Comparing band gaps across crystals of space group R-3m that contain germanium

In this section we compare 7 crystals of space group R-3m that contain germanium. With LDA in Quantum ESPRESSO, we calculate their band gaps, which the table lists. We first relax all structures with PBE and then carry out the calculations on them. We obtain the mean atomic mass from the formula, not from the calculations.

```
crystal      mean atomic mass (u)  band gap (eV)
Si5GeN8                        23           2.19
Cs4TiGeCl12                    60           2.16
SiGe                           50           0.25
Ge3Sn3N8                       49           0.24
Ti2Ge                          56           0.00
Ge3Sn3As8                      84           0.00
GeSn                           96           0.00
```

Crystals with a larger band gap tend to have a lower mean atomic mass. Cs4TiGeCl12 does not follow this trend. Its band gap is larger than that of Ge3Sn3N8 (2.16 eV against 0.24 eV), but its mean atomic mass is higher (60 u against 49 u). Averaged over the 3 crystals that contain tin, the band gap is 0.08 eV. For the remaining crystals, the mean is 1.15 eV. The band gap is almost the same for Si5GeN8 (2.19 eV) and Cs4TiGeCl12 (2.16 eV). Their mean atomic masses, 23 u and 60 u, are clearly different.